## Table of minimum optical phonon frequency and formation energy for crystals of space group Cmcm that contain chlorine

The table holds calculated minimum optical phonon frequency and formation energy. It covers 6 crystals of space group Cmcm that contain chlorine. The calculations used PET-MAD-S 1.6 in UPET.

```
crystal,min. optical phonon at Γ (cm⁻¹),formation energy (eV/atom)
CsAu2Cl3,-38.19,-0.87
CsCuCl2,-56.26,-1.43
NaBCl4,10.73,-1.43
CsLi2Cl3,31.08,-2.15
CsNaCl2,36.94,-2.17
CsKCl2,29.86,-2.22
```

Of all entries, CsAu2Cl3 has the highest formation energy: -0.87 eV/atom. At the other end is CsKCl2, with -2.22 eV/atom. In most cases a higher formation energy goes with a lower minimum optical phonon frequency. This is a tendency, not a law. Not every pair fits. For CsAu2Cl3 the formation energy is -0.87 eV/atom and the minimum optical phonon frequency is -38.19 cm⁻¹. For CsCuCl2 they are -1.43 eV/atom and -56.26 cm⁻¹. The minimum optical phonon frequency of CsAu2Cl3 is higher, although its formation energy is higher. The table marks imaginary frequencies with a negative sign. One such frequency is enough: the structure is not stable in this form.